Below are calculated density, Young's modulus, formation energy and bulk modulus for 13 crystals of space group Cmmm. Method: PET-MAD-S 1.6, program: UPET.

```
crystal    density (g/cm³)  Young's modulus (GPa)  formation energy (eV/atom)  bulk modulus (GPa)
RbK3F4                 2.9                  48.11                     -2.9437               34.41
RbNa3F4                3.2                  43.49                     -2.8576               41.92
Cd2SnF6                6.0                  76.16                     -2.4409               97.87
Al7Ir                  5.3                 136.78                     -0.2521              116.32
TiVSi2                 4.7                 170.96                     -0.3967              146.22
YSc4InN6               5.3                 327.29                     -1.7648              181.23
Sc7InN8                4.9                 360.51                     -1.9383              193.92
TaW3                  18.5                 262.36                     -0.0362              209.58
Hf2TiC3               10.3                 420.42                     -1.0639              222.75
V4C3                   5.8                 372.38                     -0.6563              232.02
Ti2TaNbN4              8.7                 309.94                     -1.5469              265.12
Nb2V2CN3               7.1                 314.49                     -1.0339              281.20
Ta2Nb2CN3             11.4                 339.64                     -1.0717              285.47
```

Bulk modulus and Young's modulus tend to move together here. The crystals with a higher bulk modulus mostly show a higher Young's modulus. Ti2TaNbN4 and Sc7InN8 go against this. Ti2TaNbN4 has the higher bulk modulus of the two (265.12 GPa against 193.92 GPa), yet its Young's modulus is lower: 309.94 GPa against 360.51 GPa. Averaged over the 3 crystals that contain fluorine, the Young's modulus is 55.92 GPa. For the rest it is 301.48 GPa.